Formation energy, effective hole mass and band gap for a set of crystals of space group P2_1/m that contain oxygen

The table below gives formation energy, effective hole mass and band gap for 11 crystals of space group P2_1/m that contain oxygen, calculated with PBEsol using VASP.

```
crystal    formation energy (eV/atom)  hole mass (mₑ)  band gap (eV)
TiSnO3                          -2.40           1.200          1.977
PbSO3                           -1.39           2.676          3.267
BaHfAl2O6                       -2.95           1.399          2.247
LaAlO3                          -3.34           1.244          4.339
PbTeO3                          -1.16           1.188          2.148
MgGeO2                          -1.83           1.049          2.087
BaTiAl2O6                       -2.84           1.438          1.647
MgZnCdO3                        -1.71           0.901          0.968
Y2Si2O7                         -3.33           4.069          5.189
CdSnO2                          -1.16           0.851          0.446
SrSn2O3                         -1.79           0.821          1.163
```

Y2Si2O7 has the largest band gap in the table, at 5.189 eV. The smallest band gap belongs to CdSnO2, at 0.446 eV. Across the table, a larger effective hole mass tends to go with a larger band gap. BaTiAl2O6 and PbTeO3 are an example where the tendency fails: the effective hole mass of BaTiAl2O6 is larger (1.438 mₑ against 1.188 mₑ), and still its band gap, 1.647 eV, is smaller than the 2.148 eV found for PbTeO3. If you separate the 3 crystals that contain tin from the others, their mean band gap is 1.195 eV, against 2.736 eV for the remainder.